Band gap and electron affinity of sheets that contain tungsten

The following table collects calculated band gap and electron affinity for 8 sheets that contain tungsten. We obtain them with PBE0@PBE in GPAW 26.7.0. The crystal structures come from an earlier relaxation with rev-vdW-DF2.

| crystal | form | band gap (eV) | electron affinity (eV) |
|---|---|---|---|
| WTe2 | 3 layers | 1.95 | 3.18 |
| W2SeS3 | 4 layers | 2.19 | 3.19 |
| WMoTe4 | single layer | 2.26 | 3.00 |
| WMoTe2Se2 | single layer | 2.40 | 3.00 |
| WMoS4 | 2 layers | 2.53 | 3.49 |
| WS2 | 2 layers | 2.64 | 3.30 |
| WO2 | parallel, O over a hollow | 2.70 | 4.24 |
| WSe2 | single layer | 2.88 | 2.83 |

Of all entries, WSe2 has the largest band gap, at 2.88 eV, and WTe2 the smallest band gap, at 1.95 eV. The data give no clear link between the electron affinity and the band gap. Splitting the table, we find a mean band gap of 2.20 eV for the 3 crystals that contain tellurium and of 2.59 eV for all others.